**Crystals that contain nitrogen, calculated density of states near the Fermi level and Fermi velocity**

Below are the density of states near the Fermi level and Fermi velocity of 10 crystals that contain nitrogen, as calculated using SCAN in VASP. Before these calculations, all structures had been relaxed using PBEsol. The mean atomic mass column comes from the formula alone and involves no calculation.

| crystal | DOS within 0.2 eV of the Fermi level (states/eV per atom) | mean atomic mass (u) | mean Fermi velocity (×10⁵ m/s) |
|---|---|---|---|
| TaVCN (P3m1) | 0.62 | 64.5 | 3.067 |
| HfTaCN (P3m1) | 0.61 | 96.4 | 3.355 |
| ZrNbN2 (P4/mmm) | 0.42 | 53.0 | 8.880 |
| TaNbN2 (P3m1) | 0.23 | 75.5 | 3.455 |
| HfVN2 (P-6m2) | 0.42 | 64.4 | 3.432 |
| TiNbN2 (P4/mmm) | 0.42 | 42.2 | 8.609 |
| WMoN2 (P3m1) | 0.61 | 77.0 | 3.873 |
| HfNbN2 (P4/mmm) | 0.41 | 74.9 | 8.920 |
| TaWN2 (P3m1) | 0.72 | 98.2 | 2.887 |
| TaMoCN (P4/mmm) | 0.58 | 75.7 | 5.790 |

Broadly, Fermi velocity and density of states near the Fermi level move in opposite directions: where the Fermi velocity is higher, the density of states near the Fermi level is usually lower. This does not hold for every pair. ZrNbN2 has the higher Fermi velocity (8.880 ×10⁵ m/s against 3.455 ×10⁵ m/s for TaNbN2), yet its density of states near the Fermi level is higher: 0.42 states/eV per atom against 0.23 states/eV per atom. Another departure from the trend is seen with WMoN2 and HfVN2. The Fermi velocity of WMoN2 is higher than that of HfVN2 (3.873 ×10⁵ m/s against 3.432 ×10⁵ m/s), but the density of states near the Fermi level of WMoN2 is higher, at 0.61 states/eV per atom compared with 0.42 states/eV per atom. For the 4 entries that contain niobium, the mean Fermi velocity is 7.466 ×10⁵ m/s. The remaining entries have a mean of 3.734 ×10⁵ m/s. The series TiNbN2 8.609 ×10⁵ m/s, ZrNbN2 8.880 ×10⁵ m/s, HfNbN2 8.920 ×10⁵ m/s moves one element down its group, and the Fermi velocity rises throughout.

It should be borne in mind that some of these crystals exist only on paper, and the calculations do not establish whether all of them can be made.